Results for niobium-doped crystals: change in volume per atom, density of states near the Fermi level and distance to the site's neighbours

This table gives the change in volume per atom, density of states near the Fermi level and distance to the site's neighbours for 10 niobium-doped crystals. The values come from calculations with PBEsol, done in the unnamed code.

```
crystal      crystal structure                      defect  change in volume (%)  DOS within 0.4 eV of the Fermi level (states/eV per atom)  mean distance to neighbours (Å)
V3Pt                     Pm-3n  Nb-doped, cell of 32 atoms                  1.17                                                        1.2                             2.81
ZrTi3Mo4Si8                 C2  Nb-doped, cell of 32 atoms                  0.67                                                        0.6                             2.80
Ir3W                  P6_3/mmc  Nb-doped, cell of 24 atoms                  0.36                                                        0.5                             2.74
V3Co                     Pm-3n  Nb-doped, cell of 32 atoms                  1.34                                                        1.0                             2.72
VRu                  CsCl type  Nb-doped, cell of 32 atoms                  1.37                                                        1.6                             2.67
TiNiSi2                   Pmmm  Nb-doped, cell of 32 atoms                  0.73                                                        0.5                             2.66
TiRu                 CsCl type  Nb-doped, cell of 32 atoms                  0.62                                                        0.4                             2.66
Ta2Ni3                  P4/nmm  Nb-doped, cell of 40 atoms                  0.04                                                        0.5                             2.58
HfN                  rock salt  Nb-doped, cell of 54 atoms                 -0.24                                                        0.3                             2.28
Ti7TaC4                    R3m  Nb-doped, cell of 48 atoms                  0.05                                                        0.6                             2.14
```

At the top of the range in change in volume per atom stands Nb-doped VRu, with 1.37 %. At the bottom stands Nb-doped HfN, with -0.24 %. In most cases, a larger change in volume per atom goes with a higher density of states near the Fermi level. Nb-doped TiNiSi2 and Nb-doped Ti7TaC4 go against this tendency. The change in volume per atom of Nb-doped TiNiSi2 is larger, 0.73 % against 0.05 %. Yet its density of states near the Fermi level is lower, 0.5 states/eV per atom against 0.6 states/eV per atom. Likewise, Nb-doped TiRu has a larger change in volume per atom than Nb-doped Ta2Ni3 (0.62 % and 0.04 %). Its density of states near the Fermi level does not follow. It is lower, with 0.4 states/eV per atom for Nb-doped TiRu and 0.5 states/eV per atom for Nb-doped Ta2Ni3. Among the crystals, 3 contain vanadium. Their mean change in volume per atom is 1.29 %, against 0.32 % for the rest.